**Crystals of space group R-3m: calculated degree of spin polarisation near the Fermi level, volume per atom, density of states near the Fermi level and formation energy**

The table lists the degree of spin polarisation near the Fermi level, volume per atom, density of states near the Fermi level and formation energy of 6 crystals of space group R-3m, as calculated at the PBE level with GPAW.

| crystal | degree of spin polarisation (%) | volume per atom (Å³) | DOS within 0.2 eV of the Fermi level (states/eV per atom) | formation energy (eV/atom) |
|---|---|---|---|---|
| Mn2GaAg4Si | 14 | 16.41 | 0.33 | 0.20 |
| Co3AgW2 | 29 | 13.47 | 1.57 | 0.45 |
| NiPd | 78 | 13.35 | 1.60 | 0.07 |
| Mn3Ni3Ge2 | 12 | 11.84 | 0.92 | -0.09 |
| CoCu | 64 | 11.52 | 0.92 | 0.14 |
| MgFeO2 | 100 | 9.79 | 0.44 | -1.75 |

A larger volume per atom is, in most cases, accompanied by a higher formation energy. A departure from this tendency is seen for Mn2GaAg4Si and Co3AgW2. Although the volume per atom of Mn2GaAg4Si (16.41 Å³) is larger than that of Co3AgW2 (13.47 Å³), its formation energy is lower, at 0.20 eV/atom against 0.45 eV/atom.